Here we look at 17 crystals of space group I-42m. For each one, the formation energy and Young's modulus were computed with PET-MAD-S 1.6, using UPET, and the results are collected in the table.

<table>
<tr><th>crystal</th><th>formation energy (eV/atom)</th><th>Young's modulus (GPa)</th></tr>
<tr><td>Li2HgPbTe4</td><td>-0.5339</td><td>22.83</td></tr>
<tr><td>TiTl2CdTe4</td><td>-0.5843</td><td>28.85</td></tr>
<tr><td>In2Ag7Au5Sn2</td><td>-0.0444</td><td>38.64</td></tr>
<tr><td>Ba4HCl4F3</td><td>-3.2201</td><td>48.47</td></tr>
<tr><td>Cu2AgAsSe4</td><td>-0.1713</td><td>48.59</td></tr>
<tr><td>LiMg2GaS4</td><td>-1.4422</td><td>55.15</td></tr>
<tr><td>TaCu3S4</td><td>-0.6697</td><td>55.78</td></tr>
<tr><td>Cu2AgPSe4</td><td>-0.2028</td><td>56.36</td></tr>
<tr><td>ScZn2CuS4</td><td>-1.1792</td><td>62.62</td></tr>
<tr><td>Zn4Te3Se</td><td>-0.6535</td><td>64.22</td></tr>
<tr><td>La4Cu2AgHgSb8</td><td>-0.7750</td><td>65.50</td></tr>
<tr><td>Zn2AlAgS4</td><td>-0.9666</td><td>68.74</td></tr>
<tr><td>Ga4GeSb2Se</td><td>-0.2587</td><td>74.31</td></tr>
<tr><td>Zr3HfIn6Au6</td><td>-0.3643</td><td>83.69</td></tr>
<tr><td>ZnCu2GeS4</td><td>-0.5920</td><td>85.63</td></tr>
<tr><td>AlGa6InAs8</td><td>-0.4489</td><td>95.06</td></tr>
<tr><td>NbV8MoSi6</td><td>-0.5592</td><td>281.24</td></tr>
</table>

The formation energy and the Young's modulus do not follow each other in any clear way across these crystals. Of all the crystals listed, NbV8MoSi6 has the highest Young's modulus and Li2HgPbTe4 the lowest Young's modulus, with 281.24 GPa and 22.83 GPa.

These calculations do not settle whether all of the crystals can be made. Some of them have so far only been studied on paper.